This entry collects change in volume per atom, distance to the site's neighbours and substitution energy for 16 tantalum-doped crystals. None of the values is measured: I calculated all of them in UPET 0.3.1 with PET-OMat-S.

```json
[
  {"crystal": "VFeCoGe", "crystal structure": "F-43m", "defect": "Ta-doped, cell of 32 atoms", "change in volume (%)": 1.500, "mean distance to neighbours (Å)": 2.5385, "substitution energy (eV)": 0.181},
  {"crystal": "AlRu2Mo", "crystal structure": "Heusler", "defect": "Ta-doped, cell of 32 atoms", "change in volume (%)": 0.454, "mean distance to neighbours (Å)": 2.6635, "substitution energy (eV)": -1.710},
  {"crystal": "PbSe", "crystal structure": "rock salt", "defect": "Ta-doped, cell of 32 atoms", "change in volume (%)": -1.925, "mean distance to neighbours (Å)": 2.7084, "substitution energy (eV)": 1.964},
  {"crystal": "MgTi2CdO6", "crystal structure": "R3", "defect": "Ta-doped, cell of 40 atoms", "change in volume (%)": 0.783, "mean distance to neighbours (Å)": 2.0164, "substitution energy (eV)": 0.337},
  {"crystal": "TiCrCo4", "crystal structure": "F-43m", "defect": "Ta-doped, cell of 24 atoms", "change in volume (%)": -0.168, "mean distance to neighbours (Å)": 2.7858, "substitution energy (eV)": 0.176},
  {"crystal": "ThSc3As4", "crystal structure": "Pm-3m", "defect": "Ta-doped, cell of 32 atoms", "change in volume (%)": -4.031, "mean distance to neighbours (Å)": 2.6743, "substitution energy (eV)": 1.479},
  {"crystal": "Nb3W", "crystal structure": "Pmmm", "defect": "Ta-doped, −0.8% biaxial strain in the (100) plane, cell of 32 atoms", "change in volume (%)": -0.026, "mean distance to neighbours (Å)": 2.8389, "substitution energy (eV)": 0.007},
  {"crystal": "MgTiO3", "crystal structure": "R3c", "defect": "Ta-doped, cell of 40 atoms", "change in volume (%)": 0.541, "mean distance to neighbours (Å)": 1.9184, "substitution energy (eV)": 0.285},
  {"crystal": "Ti4Si7Ge", "crystal structure": "C2", "defect": "Ta-doped, cell of 24 atoms", "change in volume (%)": 0.469, "mean distance to neighbours (Å)": 2.8699, "substitution energy (eV)": 0.244},
  {"crystal": "Nb3Pt", "crystal structure": "Pm-3n", "defect": "Ta-doped, cell of 32 atoms", "change in volume (%)": -0.018, "mean distance to neighbours (Å)": 3.0187, "substitution energy (eV)": -0.042},
  {"crystal": "ZnTe", "crystal structure": "wurtzite", "defect": "Ta-doped, cell of 36 atoms", "change in volume (%)": 1.109, "mean distance to neighbours (Å)": 2.7498, "substitution energy (eV)": 3.345},
  {"crystal": "ZrHfTiN3", "crystal structure": "P3m1", "defect": "Ta-doped, cell of 24 atoms", "change in volume (%)": -1.130, "mean distance to neighbours (Å)": 2.2397, "substitution energy (eV)": 1.639},
  {"crystal": "TiSiC2", "crystal structure": "P3m1", "defect": "Ta-doped, cell of 36 atoms", "change in volume (%)": 0.409, "mean distance to neighbours (Å)": 2.0341, "substitution energy (eV)": 0.071},
  {"crystal": "Zr2BC", "crystal structure": "R-3m", "defect": "Ta-doped, cell of 28 atoms", "change in volume (%)": -1.507, "mean distance to neighbours (Å)": 2.3229, "substitution energy (eV)": -0.167},
  {"crystal": "NiSi2", "crystal structure": "fluorite", "defect": "Ta-doped, cell of 24 atoms", "change in volume (%)": 4.407, "mean distance to neighbours (Å)": 2.5602, "substitution energy (eV)": 2.507},
  {"crystal": "Zr2Hf2CN3", "crystal structure": "R-3m", "defect": "Ta-doped, cell of 32 atoms", "change in volume (%)": -0.815, "mean distance to neighbours (Å)": 2.2505, "substitution energy (eV)": 1.762}
]
```

The distance to the site's neighbours ranges from 1.9184 Å for Ta-doped MgTiO3 to 3.0187 Å for Ta-doped Nb3Pt. I find no clear connection between distance to the site's neighbours and substitution energy among these crystals. Among the crystals that contain carbon, 3 in all, the distance to the site's neighbours averages 2.2025 Å. The remaining crystals average 2.5833 Å. Ta-doped VFeCoGe and Ta-doped NiSi2 have nearly the same distance to the site's neighbours, 2.5385 Å and 2.5602 Å, but clearly different substitution energies: 0.181 eV and 2.507 eV.